## Distance to the site's neighbours, substitution energy and change in volume per atom of point defects in crystals that contain carbon

All values in the table are calculated. They cover the distance to the site's neighbours, substitution energy and change in volume per atom of 9 point defects in crystals that contain carbon and come from r2SCAN runs in the unnamed plane-wave code.

| crystal | crystal structure | defect | mean distance to neighbours (Å) | substitution energy (eV) | change in volume (%) |
|---|---|---|---|---|---|
| Zr2CN | Pmmm | O-doped, +3% biaxial strain in the (100) plane, cell of 32 atoms | 2.4239 | -1.761 | -0.04 |
| ZrTa4C5 | C2/m | Ti-doped, cell of 30 atoms | 2.2322 | -0.895 | -0.44 |
| TaSiC2 | P3m1 | In-doped, cell of 48 atoms | 2.1710 | 2.641 | 1.86 |
| LaBC | I4mm | Ba-doped, cell of 24 atoms | 3.0696 | 2.142 | 2.28 |
| KCaCO3F | P-6m2 | Rb-doped, cell of 28 atoms | 2.8848 | 0.136 | 1.19 |
| TaW2C | R-3m | Bi-doped, cell of 28 atoms | 3.0090 | 2.074 | 0.69 |
| Ti6Ga2C | P4/mmm | Ta-doped, cell of 36 atoms | 2.8618 | 0.257 | 0.14 |
| K2PtC2 | P-3m1 | P-doped, cell of 30 atoms | 1.5915 | 0.887 | 3.93 |
| Ti3Ta3Si2C4 | P3m1 | Hf-doped, cell of 48 atoms | 2.2660 | -0.427 | 0.49 |

In-doped TaSiC2 has the highest substitution energy in the table (2.641 eV), and O-doped Zr2CN the lowest substitution energy (-1.761 eV). The change in volume per atom generally follows the substitution energy: where one is higher, the other is usually larger. Not every pair fits. In-doped TaSiC2 has a substitution energy of 2.641 eV and P-doped K2PtC2 one of 0.887 eV, yet the change in volume per atom of In-doped TaSiC2 (1.86 %) is smaller than that of P-doped K2PtC2 (3.93 %). The energies are for neutral defects, taking the pure elements as the source and sink of atoms.